Values of maximum zone-centre phonon frequency without LO shift, mean nearest-neighbour distance and minimum optical phonon frequency for 12 crystals that contain tantalum. They were calculated in SevenNet with SevenNet-0+D3(BJ). The mean atomic mass is not a calculated result. It follows from the formula.

```
crystal	structure	max. phonon at Γ, no LO shift (cm⁻¹)	mean nearest-neighbour distance (Å)	min. optical phonon at Γ (cm⁻¹)	mean atomic mass (u)
SrTaNO2	P4mm	637.7	2.121	88.28	63
LuTaO4	P2_1	787.0	2.039	97.66	70
ScTaPb2O6	P4/mmm	755.9	2.151	-142.95	74
SrTaSbO6	F-43m	911.0	2.068	-86.97	54
MgZrTa2O8	Cm	940.9	1.956	76.51	50
Sr2TaInO6	P4/mmm	798.3	2.155	-93.94	57
KLiTaNbS6	R3	477.5	2.381	32.92	51
La2ScTaO7	Cmmm	735.3	2.139	-225.72	56
NaTa3O8	Pmmn	976.9	1.909	52.53	58
TaAs	I4_1md	227.6	2.598	83.79	128
Ba2TaAlO6	Fm-3m	759.9	2.156	128.68	58
TaNbSb2	Pc	236.1	2.776	27.34	129
```

Minimum optical phonon frequency ranges from -225.72 cm⁻¹ for La2ScTaO7 to 128.68 cm⁻¹ for Ba2TaAlO6. No clear trend connects minimum optical phonon frequency with mean atomic mass for these crystals.

In this table, an imaginary frequency is given with a minus sign. A structure with one is not stable as it stands.